**Density of states near the Fermi level and Fermi velocity for a set of crystals that contain nickel**

For 14 crystals that contain nickel, the density of states near the Fermi level and Fermi velocity were calculated with LDA, using SIESTA. The values are given in the table below. The structures used here were obtained beforehand by relaxation with PBEsol. The mean atomic mass in the table is not a result of the calculations but follows from the formula.

| crystal | structure | DOS within 0.2 eV of the Fermi level (states/eV per atom) | mean atomic mass (u) | mean Fermi velocity (×10⁵ m/s) |
|---|---|---|---|---|
| NiSi | Pmmn | 0.273 | 43 | 5.89 |
| AlNi3 | Cu3Au type | 1.079 | 51 | 2.15 |
| VNi2 | Immm | 0.844 | 56 | 3.53 |
| MnFeNi2 | Pmmm | 1.322 | 57 | 2.14 |
| FeCoNi2 | Pmmm | 1.004 | 58 | 2.64 |
| FeCo2Ni | P-6m2 | 1.341 | 58 | 2.25 |
| NiCu | C2/m | 1.042 | 61 | 2.27 |
| FeNi2Ge | P4/mmm | 0.839 | 61 | 1.87 |
| NbGaNi2 | Heusler | 0.610 | 70 | 3.27 |
| Ni3Pd | Pmmm | 1.699 | 71 | 2.19 |
| InNiCu2 | F-43m | 0.411 | 75 | 8.36 |
| NiRu | P-3m1 | 1.464 | 80 | 2.75 |
| Fe2NiPt | Cmmm | 0.650 | 91 | 4.17 |
| NiPdSn2 | P-3m1 | 0.495 | 101 | 7.38 |

Crystals with a higher Fermi velocity mostly have a lower density of states near the Fermi level. This does not hold for NiRu and FeNi2Ge. The Fermi velocity of NiRu is higher (2.75 ×10⁵ m/s against 1.87 ×10⁵ m/s), but its density of states near the Fermi level is higher (1.464 states/eV per atom against 0.839 states/eV per atom).

The lowest Fermi velocity is obtained for FeNi2Ge, with 1.87 ×10⁵ m/s, and the highest for InNiCu2, with 8.36 ×10⁵ m/s. AlNi3 (Fermi velocity 2.15 ×10⁵ m/s, density of states near the Fermi level 1.079 states/eV per atom) and Ni3Pd (Fermi velocity 2.19 ×10⁵ m/s, density of states near the Fermi level 1.699 states/eV per atom) agree closely in the first property but not in the second.